For 9 crystals of space group C2/c, density, mean nearest-neighbour distance and lattice parameter c were calculated with HSE06 using VASP. The results are tabulated below.

```
crystal	density (g/cm³)	mean nearest-neighbour distance (Å)	c (Å)
SrCa2Te3	4.457	3.20	7.945
CaPb2O5	7.147	2.09	7.714
CaSn2O5	5.249	2.00	7.503
LaYSi2O7	4.318	1.75	7.055
CaGe2O5	4.811	1.83	6.906
CaSi2O5	3.634	1.73	6.576
BiO2	9.265	2.10	5.656
Ta2O5	8.721	1.89	5.539
LiInSi2O6	4.010	1.70	5.400
```

Of the crystals listed, BiO2 has the highest density (9.265 g/cm³) and CaSi2O5 the lowest density (3.634 g/cm³). The mean nearest-neighbour distance and the density largely follow each other: a larger mean nearest-neighbour distance usually comes with a higher density.

One exception is SrCa2Te3 compared with Ta2O5: its mean nearest-neighbour distance is larger (3.20 Å against 1.89 Å), but its density is lower (4.457 g/cm³ against 8.721 g/cm³). The density increases at every step down the group: CaSi2O5 3.634 g/cm³, CaGe2O5 4.811 g/cm³, CaSn2O5 5.249 g/cm³, CaPb2O5 7.147 g/cm³.